Crystals that contain barium: minimum direct gap and mean nearest-neighbour distance

We used VASP 6.6.1 with MS2 to calculate the minimum direct gap and mean nearest-neighbour distance of 9 crystals that contain barium. The table shows what came out.

\begin{tabular}{lrrr}
\hline
crystal & structure & minimum direct gap (eV) & mean nearest-neighbour distance (Å) \\
\hline
BaLiAs & P6\_3/mmc & 1.163 & 2.921 \\
BaSn2PbO6 & P4/mmm & 2.419 & 2.210 \\
BaTiSe3 & P3m1 & 0.928 & 2.716 \\
BaLiBi & P6\_3/mmc & 0.688 & 3.149 \\
BaZrO3 & cubic perovskite & 3.741 & 2.273 \\
BaLiSb & P6\_3/mmc & 1.051 & 3.094 \\
BaSrSeO & P4/mmm & 1.975 & 2.944 \\
BaO & P6\_3/mmc & 2.485 & 2.600 \\
Ba2LaTaO6 & Pmm2 & 3.624 & 2.136 \\
\hline
\end{tabular}

Most of the time, the crystals whose minimum direct gap is larger are the ones whose mean nearest-neighbour distance is smaller. One case that goes against this is BaSrSeO compared with BaTiSe3. With a minimum direct gap of 1.975 eV against 0.928 eV, BaSrSeO has the larger minimum direct gap, but its mean nearest-neighbour distance of 2.944 Å is larger than the 2.716 Å of BaTiSe3. We can follow a single element down its group in BaLiAs 1.163 eV, BaLiSb 1.051 eV, BaLiBi 0.688 eV. The minimum direct gap decreases at each step.